Computed band gap and effective hole mass for a set of crystals of space group Cm that contain sulfur

Using GPAW 26.7.0 with GLLB-SC, I calculated the band gap and effective hole mass of 7 crystals of space group Cm that contain sulfur, and these are the values. All structures come from an earlier relaxation with PBE+D3(BJ). I list the mean atomic mass for reference. It comes from the formula, not from the calculations.

| crystal | band gap (eV) | mean atomic mass (u) | hole mass (mₑ) |
|---|---|---|---|
| W2MoTeS5 | 1.31 | 83.50 | 0.833 |
| WMo2Se3S3 | 1.20 | 78.76 | 0.791 |
| Mo3SeS5 | 1.15 | 58.57 | 0.761 |
| WMo4S10 | 1.23 | 59.22 | 0.691 |
| W3Se2S4 | 1.36 | 93.08 | 0.686 |
| WMoS4 | 1.27 | 68.01 | 0.682 |
| Hf3SeS5 | 1.59 | 86.08 | 0.617 |

In general, where the mean atomic mass is higher, the band gap tends to be larger too. WMo2Se3S3 and WMo4S10 go against this. WMo2Se3S3 has the higher mean atomic mass of the two (78.76 u against 59.22 u), but its band gap of 1.20 eV is smaller than the 1.23 eV of WMo4S10. Hf3SeS5 has the largest band gap in the table (1.59 eV), and Mo3SeS5 has the smallest band gap (1.15 eV).